**Data for crystals that contain arsenic: longitudinal speed of sound, shear modulus and minimum optical phonon frequency**

Below are 19 crystals that contain arsenic with their longitudinal speed of sound, shear modulus and minimum optical phonon frequency. All values are calculated, with PET-OMat-S in UPET.

```
crystal            longitudinal speed of sound (km/s)  shear modulus (GPa)  min. optical phonon at Γ (cm⁻¹)
In8Sb3As4N (P3m1)                               3.341                13.08                            19.24
Ga6InSb4As3 (R3m)                               3.966                26.80                            25.09
In6Sb5As (P-4m2)                                3.455                18.14                            29.00
Ga4Sb2AsP (Pm)                                  4.372                32.03                            30.99
Cs3KAg2As2 (Pm)                                 2.139                 5.67                            36.71
Al2Ga6AsP7 (P3m1)                               6.078                46.61                            37.27
In3As2P (P3m1)                                  4.162                27.68                            39.70
Na3Ag3As2 (R-3m)                                3.001                 9.64                            44.12
AlGa5Sb3As3 (R3)                                4.233                29.77                            46.19
NiAgAsBr (R3m)                                  3.314                12.90                            46.50
Al4InAs2P3 (R3m)                                6.056                39.73                            47.16
Zn2Pb2As3P (C2)                                 3.634                24.52                            48.37
Al5GaAs3P3 (P3m1)                               6.312                42.97                            48.84
Ga5As4N (Imm2)                                  4.853                42.00                            60.26
V4MoAs4C (P3m1)                                 6.445               100.04                            80.64
FeMoAs2 (Pmn2_1)                                5.287                67.93                            83.37
Al6AsP5 (C222)                                  7.443                45.76                           111.08
Al2GaAsN2 (I-4m2)                               6.628                53.76                           127.25
NbVAs4 (Cm)                                     5.554                80.66                           131.04
```

In this table the highest longitudinal speed of sound belongs to Al6AsP5, with 7.443 km/s, and the lowest longitudinal speed of sound to Cs3KAg2As2, with 2.139 km/s. As a rule, the longitudinal speed of sound and the shear modulus rise together in this table, though not in every case. The tendency does not hold for Al5GaAs3P3 and FeMoAs2. The longitudinal speed of sound of Al5GaAs3P3 is higher (6.312 km/s against 5.287 km/s), but its shear modulus (42.97 GPa) is lower than that of FeMoAs2 (67.93 GPa). The 3 crystals that contain silver have a mean longitudinal speed of sound of 2.818 km/s, the others one of 5.114 km/s.

Whether all of these crystals can actually be made is not settled by calculations like these, and some exist only on paper.